Calculated band gap on the k-point mesh and net spin moment per atom of crystals of space group Cc that contain fluorine

The following table contains band gap on the k-point mesh and net spin moment per atom for 14 crystals of space group Cc that contain fluorine. The values were calculated with VASP at the r2SCAN level. All crystal structures had first been relaxed with PBE+U before the values were calculated. A gap below 0.1 eV counts as zero. No calculation is required for the mean atomic mass, which is determined by the formula.

<table>
<tr><th>crystal</th><th>mean atomic mass (u)</th><th>gap on the k-point mesh (eV)</th><th>net moment per atom (μB)</th></tr>
<tr><td>CaLiMnF6</td><td>24</td><td>0.95</td><td>0.44</td></tr>
<tr><td>CaLiCoF6</td><td>24</td><td>1.13</td><td>0.44</td></tr>
<tr><td>LiV2O2F3</td><td>25</td><td>0.39</td><td>0.50</td></tr>
<tr><td>Ca2CrOF6</td><td>26</td><td>0.54</td><td>0.20</td></tr>
<tr><td>V2CrO3F6</td><td>26</td><td>1.11</td><td>0.33</td></tr>
<tr><td>V2NiO3F6</td><td>27</td><td>1.49</td><td>0.17</td></tr>
<tr><td>SrLiMnF6</td><td>29</td><td>0.97</td><td>0.45</td></tr>
<tr><td>KZn3CoF9</td><td>33</td><td>1.81</td><td>0.21</td></tr>
<tr><td>Fe3AgF10</td><td>33</td><td>1.49</td><td>0.00</td></tr>
<tr><td>Sr2CrOF6</td><td>36</td><td>0.36</td><td>0.20</td></tr>
<tr><td>Sr2MnOF6</td><td>36</td><td>1.15</td><td>0.30</td></tr>
<tr><td>BaNaCoF6</td><td>37</td><td>1.12</td><td>0.45</td></tr>
<tr><td>Ba2VOF6</td><td>46</td><td>0.89</td><td>0.10</td></tr>
<tr><td>BaMnAgF6</td><td>46</td><td>1.01</td><td>0.45</td></tr>
</table>

Within this set of crystals, the band gap on the k-point mesh shows no evident dependence on the net spin moment per atom.